A table of volume per atom and formation energy for crystals of space group P4/mmm

Using GPAW with PBEsol, we obtained the volume per atom and formation energy of 11 crystals of space group P4/mmm, listed below.

```
crystal	volume per atom (Å³)	formation energy (eV/atom)
VMoN2	9.262	-0.659
CaMgF4	11.672	-3.625
Rb2NaSbI6	44.728	-1.120
HfRuSe4	20.108	-0.497
NiCu3	11.104	0.014
Fe5CoNiPt	11.710	-0.016
Fe4Co3Ni	11.109	0.004
SrCaW2S6	20.715	-0.899
KSnI2Br	42.691	-1.102
LuGa5Co	16.208	-0.491
ZrNbN2	11.062	-1.569
```

The volume per atom is largest for Rb2NaSbI6 (44.728 Å³) and smallest for VMoN2 (9.262 Å³). The formation energy does not follow the volume per atom in any obvious way here. The volume per atom hardly separates CaMgF4 (11.672 Å³) from Fe5CoNiPt (11.710 Å³), whereas the formation energy does (−3.625 eV/atom versus −0.016 eV/atom).